The following table holds calculated values of the formation energy, volume per atom and density for 10 crystals that contain cobalt. The calculations were done with vdW-DF-cx in SIESTA. Unlike the other columns, the mean atomic mass follows from the formula and not from the calculations.

```
crystal	structure	formation energy (eV/atom)	volume per atom (Å³)	density (g/cm³)	mean atomic mass (u)
MnFeCoPd	Pmmm	0.092	12.84	8.927	69.0
CoAgAs4	P2_1/c	0.006	17.93	7.199	77.7
CoNiSn8	C222	-0.068	22.64	7.829	106.7
CoAgP4	P2_1/c	-0.144	15.04	5.347	48.4
Nb2CoNiSi2	R-3m	-0.149	15.21	6.543	59.9
V2MnCo	P4/mmm	-0.207	11.63	7.700	53.9
CoGe	P2_13	-0.211	12.20	8.956	65.8
CoSiGe	half-Heusler	-0.254	13.94	6.340	53.2
Co4SiGe3	R3	-0.309	11.83	8.452	60.2
Co2SiGe	P2_1	-0.419	11.47	7.911	54.6
```

A tendency can be seen for the formation energy to be higher where the volume per atom is larger. Against this tendency, Nb2CoNiSi2 has a larger volume per atom than MnFeCoPd (15.21 Å³ against 12.84 Å³) and still a lower formation energy (−0.149 eV/atom against 0.092 eV/atom).